Listed below are the lattice parameter a and minimum direct gap of 6 crystals of space group P4/mmm that contain hydrogen. All values were calculated with r2SCAN in GPAW.

```
crystal  a (Å)  minimum direct gap (eV)
TaHO2     3.86                     1.97
ScH2F     3.88                     2.67
RbLiH2    3.82                     2.40
RbTlH2    3.44                     1.55
CsRbH2    4.39                     2.49
RbNaH2    3.92                     2.50
```

Among these crystals, CsRbH2 has the largest lattice parameter a, at 4.39 Å, and RbTlH2 the smallest lattice parameter a, at 3.44 Å. Where the minimum direct gap is larger, the lattice parameter a is mostly larger as well. Against this tendency, ScH2F has a larger minimum direct gap than CsRbH2 (2.67 eV and 2.49 eV) and still a smaller lattice parameter a (3.88 Å and 4.39 Å).